# Table of substitution energy and change in volume per atom for phosphorus-doped crystals that contain silicon

For 13 phosphorus-doped crystals that contain silicon, the substitution energy and change in volume per atom listed here were obtained from calculations with r2SCAN, carried out in the unnamed code.

| crystal | crystal structure | defect | substitution energy (eV) | change in volume (%) |
|---|---|---|---|---|
| ZnSiO3 | Imm2 | P-doped, cell of 50 atoms | 6.253 | 3.814 |
| Si9Ge | R3m | P-doped, cell of 40 atoms | 0.282 | -0.621 |
| Si4GeSnC4 | Cm | P-doped, cell of 30 atoms | 1.696 | -0.467 |
| Si9C | I-4m2 | P-doped, cell of 50 atoms | 0.052 | 0.402 |
| SnGeSiC | R3m | P-doped, cell of 28 atoms | -0.771 | 3.822 |
| ThSiS | I4/mmm | P-doped, cell of 30 atoms | 1.683 | 0.321 |
| Si4Ge3SnC2 | Cm | P-doped, cell of 30 atoms | -0.177 | -0.980 |
| Ti3SiC2 | P6_3/mmc | P-doped, cell of 48 atoms | 1.419 | 1.900 |
| WSi2 | P6_222 | P-doped, cell of 27 atoms | 1.278 | 0.190 |
| Si3Ge4 | Imm2 | P-doped, cell of 28 atoms | 0.625 | -0.250 |
| HfSiC2 | P3m1 | P-doped, cell of 36 atoms | -0.740 | 2.966 |
| TiFe4Si3 | P4/mmm | P-doped, cell of 32 atoms | 1.156 | -0.168 |
| Si9GeC4 | Cm | P-doped, cell of 28 atoms | 0.043 | -0.703 |

Within this set of crystals, the change in volume per atom shows no evident dependence on the substitution energy. The values of change in volume per atom lie between -0.980 %, found for P-doped Si4Ge3SnC2, and 3.822 %, found for P-doped SnGeSiC. Defect energies are stated for neutral defects, with atoms exchanged with the pure elements.